The table below collects the maximum shift of a host atom and outward shift of the neighbours of 15 point defects in crystals that contain molybdenum, all of them calculated with SevenNet-l3i5 in SevenNet.

```
crystal,crystal structure,defect,max. shift of a host atom (Å),mean outward shift of neighbours (Å)
Hf2WMoO10,Cm,"Hf vacancy (site 1 of 2), cell of 27 atoms",1.256,0.3
HfMoCN,P3m1,"N-on-C antisite, cell of 36 atoms",0.032,0.0
NiMoP2,P-3m1,"P-on-Mo antisite, +0.8% biaxial strain in the (0001) plane, cell of 36 atoms",0.332,-0.1
Zr2HfMoB8,Pmmm,"Mo-on-Zr antisite (site 1 of 2), cell of 24 atoms",0.025,0.0
Fe3Mo3N,Fd-3m,"Fe vacancy (6-fold site), cell of 27 atoms",0.110,-0.1
WMo4C5,Amm2,"W-on-Mo antisite (site 1 of 2), cell of 30 atoms",0.017,0.0
MoN,P6_3mc,"N vacancy (site 2 of 2), cell of 31 atoms",0.193,-0.1
HfMoSi2C4,P3m1,"Si vacancy (site 1 of 2), cell of 31 atoms",0.427,0.3
Ta2WMoP4,Amm2,"Ta vacancy (site 1 of 2), cell of 23 atoms",0.074,0.0
MoB2,R-3m,"Mo vacancy, cell of 23 atoms",0.155,0.0
MoPBr,–,"P vacancy, sheet, cell of 35 atoms",0.102,0.1
MoAs,P6_3/mmc,"Mo vacancy (site 2 of 2), cell of 31 atoms",0.128,-0.1
AlWMo2,Heusler,"Al-on-Mo antisite, cell of 32 atoms",0.039,0.0
WMoO6,P4mm,"O vacancy (next to 1 W), cell of 31 atoms",0.350,0.4
Re3MoO12,P4/mmm,"O vacancy (site 5 of 5), cell of 31 atoms",0.085,0.1
```

The largest maximum shift of a host atom in the table belongs to the Hf vacancy in Hf2WMoO10 and the smallest to the W-on-Mo antisite in WMo4C5, the two values being 1.256 Å and 0.017 Å. The maximum shift of a host atom and the outward shift of the neighbours of these crystals do not appear to be related in any clear way. Among the 3 crystals that contain oxygen, the maximum shift of a host atom is 0.564 Å on average, while the remaining crystals give a mean of 0.136 Å.